This entry collects density, mean nearest-neighbour distance and maximum zone-centre phonon frequency without LO shift for 17 crystals that contain tin. The values come from SevenNet-0 calculations carried out in SevenNet 0.13.0.

\begin{tabular}{lrrrr}
\hline
crystal & structure & density (g/cm³) & mean nearest-neighbour distance (Å) & max. phonon at Γ, no LO shift (cm⁻¹) \\
\hline
SiGeSnO6 & P2 & 3.3 & 1.7000 & 1063.19 \\
HfSiSn2O8 & Pmmm & 6.9 & 1.9697 & 837.96 \\
BaAl2SnO6 & I-42m & 5.9 & 2.0444 & 662.43 \\
Mn2FeSnC & P4/mmm & 8.3 & 2.1043 & 476.37 \\
Ca2HfSnO6 & Amm2 & 5.7 & 2.1182 & 783.34 \\
Ca2TiSnO6 & Fm-3m & 4.5 & 2.1268 & 843.67 \\
NbFeSn2O6 & P4/mmm & 6.1 & 2.1293 & 614.03 \\
ZrSn3O6 & P4/mmm & 6.3 & 2.2272 & 737.77 \\
BaSrZrSnO6 & Pmmm & 6.0 & 2.2579 & 742.26 \\
Ge3SnPb3C & Cm & 7.0 & 2.4562 & 453.62 \\
Co7Ag2Sn2Bi & P3m1 & 10.2 & 2.5595 & 205.29 \\
Ni2CuSn & R3m & 9.3 & 2.5752 & 191.51 \\
CoCuSn2 & Pnnm & 8.2 & 2.6013 & 228.99 \\
NiCu2Sn & Pmmn & 9.2 & 2.6048 & 211.68 \\
Cs2SnPbF6 & P4/mmm & 5.1 & 2.6076 & 333.73 \\
CdSn2Te2Se & P3m1 & 6.4 & 3.0425 & 157.12 \\
Sn3Bi & I-42d & 7.8 & 3.1134 & 102.86 \\
\hline
\end{tabular}

The highest maximum zone-centre phonon frequency without LO shift here belongs to SiGeSnO6 (1063.19 cm⁻¹), and the lowest to Sn3Bi (102.86 cm⁻¹). Where the maximum zone-centre phonon frequency without LO shift is higher, the mean nearest-neighbour distance is usually smaller, although the relation is not strict. Compare BaSrZrSnO6 and Mn2FeSnC: the maximum zone-centre phonon frequency without LO shift is higher for BaSrZrSnO6 (742.26 cm⁻¹ as opposed to 476.37 cm⁻¹), yet the mean nearest-neighbour distance of BaSrZrSnO6 is larger, at 2.2579 Å against 2.1043 Å. Averaged over the 8 crystals that contain oxygen, the maximum zone-centre phonon frequency without LO shift is 785.58 cm⁻¹, compared with 262.35 cm⁻¹ for the others.